**Mean nearest-neighbour distance, minimum direct gap and density of crystals of two elements**

The mean nearest-neighbour distance, minimum direct gap and density of 16 crystals of two elements follow. They were calculated with VASP, using LAK. Unlike the other columns, the mean atomic mass follows from the formula.

| crystal | mean nearest-neighbour distance (Å) | minimum direct gap (eV) | density (g/cm³) | mean atomic mass (u) |
|---|---|---|---|---|
| ScN (NiAs type) | 2.2944 | 0.570 | 4.066 | 29 |
| SiO2 (Fd-3m) | 1.6001 | 5.579 | 1.977 | 20 |
| MgH2 (Pa-3) | 1.9569 | 4.151 | 1.592 | 9 |
| ScN (P6_3/mmc) | 2.1673 | 1.806 | 3.546 | 29 |
| Si3Sn (P-4m2) | 2.4587 | 0.974 | 3.504 | 51 |
| HfC (zinc blende) | 2.1892 | 0.842 | 9.792 | 95 |
| PbTe (rock salt) | 3.3481 | 1.372 | 7.406 | 167 |
| In2O3 (R-3c) | 2.1513 | 1.951 | 7.013 | 56 |
| ZnSe (wurtzite) | 2.4878 | 2.168 | 5.034 | 72 |
| TiO2 (Fd-3m) | 1.8212 | 3.861 | 1.782 | 27 |
| TiO2 (P6_3/mmc) | 1.8205 | 3.872 | 1.785 | 27 |
| Mg2Ge (antifluorite) | 2.7659 | 2.045 | 3.090 | 40 |
| TiO2 (rutile) | 1.9678 | 2.263 | 4.135 | 27 |
| Y2O3 (Pbcn) | 2.2517 | 4.948 | 5.180 | 45 |
| BP (zinc blende) | 1.9722 | 3.763 | 2.938 | 21 |
| ZnTe (zinc blende) | 2.6974 | 1.749 | 5.302 | 96 |

The mean atomic mass and the density tend to rise together. A higher mean atomic mass usually comes with a higher density. Compare Mg2Ge and TiO2 (rutile). The mean atomic mass of Mg2Ge is higher: 40 u against 27 u. But its density is lower: 3.090 g/cm³ against 4.135 g/cm³. Mg2Ge is less dense than TiO2 (rutile) because its atoms take up more room. The volumes per atom are 21.7 Å³ and 10.7 Å³. This more than offsets the heavier atoms of Mg2Ge. Likewise, the mean atomic mass of Si3Sn, 51 u, is higher than that of ScN (NiAs type), 29 u. The density of Si3Sn is lower, however: 3.504 g/cm³ compared with 4.066 g/cm³. Heavier atoms raise density. Larger volume per atom lowers it. In Si3Sn the second effect wins: its volume per atom is 24.0 Å³, while that of ScN (NiAs type) is 12.0 Å³. So Si3Sn is less dense.